## Crystals of four elements and their volume per atom, Drude plasma energy, formation energy and product of resistivity and mean free path

For 16 crystals of four elements I have computed the volume per atom, Drude plasma energy, formation energy and product of resistivity and mean free path with r2SCAN, using the unnamed code. The results are collected in the table below.

| crystal | volume per atom (Å³) | Drude plasma energy (eV) | formation energy (eV/atom) | resistivity × mean free path (×10⁻¹⁶ Ω m²) |
|---|---|---|---|---|
| TaAlWMo (F-43m) | 16.02 | 5.433 | 0.05 | 7.1 |
| ZrNb2CN2 (I4/mmm) | 11.44 | 7.109 | −1.15 | 7.8 |
| VWCS (R3m) | 12.30 | 4.878 | −0.41 | 9.1 |
| TaAlCoIr (P4mm) | 13.64 | 5.585 | −0.58 | 9.2 |
| NbAlRhMo (P4mm) | 15.42 | 4.200 | −0.40 | 10.2 |
| NbGaRhRu (P4mm) | 14.66 | 4.729 | −0.50 | 11.1 |
| Al3NiCuRu (Amm2) | 13.03 | 4.457 | −0.39 | 11.1 |
| Ti2Mo2SiGe (P4mm) | 15.69 | 4.338 | −0.48 | 11.5 |
| GaAuPd2Sn (P3m1) | 18.40 | 6.106 | −0.32 | 11.5 |
| HfNiRuSi2 (I-4m2) | 14.25 | 4.711 | −0.75 | 12.8 |
| TiNbSiGe (Cmm2) | 15.80 | 4.775 | −0.40 | 13.1 |
| Ti2NbMoN2 (Imm2) | 12.75 | 2.857 | −1.02 | 13.6 |
| TaMo2CN2 (P3m1) | 10.44 | 3.982 | −0.61 | 13.9 |
| TaNb2CN2 (P-6m2) | 11.04 | 3.968 | −1.01 | 14.4 |
| TaWSiC (Pmm2) | 13.56 | 4.231 | −0.04 | 15.1 |
| TaWSi2Ge2 (Cmmm) | 14.73 | 4.456 | −0.15 | 18.0 |

- The largest product of resistivity and mean free path in the table belongs to TaWSi2Ge2 and the smallest to TaAlWMo.
- By and large, Drude plasma energy and product of resistivity and mean free path run against each other in this table.
- I note an exception in TiNbSiGe and NbAlRhMo. Although TiNbSiGe has a higher Drude plasma energy (4.775 eV) than NbAlRhMo (4.200 eV), its product of resistivity and mean free path of 13.1 ×10⁻¹⁶ Ω m² is larger than the 10.2 ×10⁻¹⁶ Ω m² found for NbAlRhMo.
- TaWSi2Ge2 and Ti2NbMoN2 also run against the tendency: the Drude plasma energy is 4.456 eV for TaWSi2Ge2 and 2.857 eV for Ti2NbMoN2, yet the product of resistivity and mean free path is 18.0 ×10⁻¹⁶ Ω m² for TaWSi2Ge2 and 13.6 ×10⁻¹⁶ Ω m² for Ti2NbMoN2, so the product of resistivity and mean free path of TaWSi2Ge2 is larger.
- The Drude plasma energy hardly distinguishes NbAlRhMo from TaWSiC, being 4.200 eV and 4.231 eV respectively. Their product of resistivity and mean free path does: 10.2 ×10⁻¹⁶ Ω m² for NbAlRhMo, 15.1 ×10⁻¹⁶ Ω m² for TaWSiC.
- Among the crystals that contain silicon, of which there are 5, the product of resistivity and mean free path averages 14.1 ×10⁻¹⁶ Ω m², while among the rest it averages 10.8 ×10⁻¹⁶ Ω m².

Some of these crystals exist only on paper, and calculations of this kind cannot settle whether all of them can be made.